The table lists the surface energy and mean nearest-neighbour distance of 9 films that contain tellurium, calculated with Stillinger-Weber in LAMMPS 22 Jul 2025.

| crystal | crystal structure | film | surface energy (J/m²) | mean nearest-neighbour distance (Å) |
|---|---|---|---|---|
| Zn5Te2Se2S(11-20) | R3m | 8.3 Å | 0.81 | 2.47 |
| Zn4CdTeSe4(11-20) | R3m | 8.2 Å | 0.77 | 2.49 |
| Zn3Te2Se(11-20) | P3m1 | 8.4 Å | 0.75 | 2.55 |
| ZnHgTeSe(11-20) | R3m | 8.6 Å | 0.63 | 2.55 |
| Zn2Cd3Te3S2(11-20) | R3m | 8.5 Å | 0.64 | 2.56 |
| Cd2TeSe(010) | Pmn2_1 | 8.9 Å | 0.62 | 2.67 |
| HgZnTe2(110) | I-42d | 6.7 Å | 0.56 | 2.68 |
| HgTe(110) | zinc blende | 14.0 Å | 0.42 | 2.80 |
| CdTe(110) | zinc blende | 11.7 Å | 0.55 | 2.82 |

The surface energy and the mean nearest-neighbour distance tend to move in opposite directions: a higher surface energy usually goes with a smaller mean nearest-neighbour distance. Compared with ZnHgTeSe(11-20), Zn2Cd3Te3S2(11-20) has a higher surface energy (0.64 J/m² against 0.63 J/m²) but a larger mean nearest-neighbour distance (2.56 Å against 2.55 Å), which runs against the trend. CdTe(110) has the largest mean nearest-neighbour distance in the table, 2.82 Å, and Zn5Te2Se2S(11-20) has the smallest, 2.47 Å.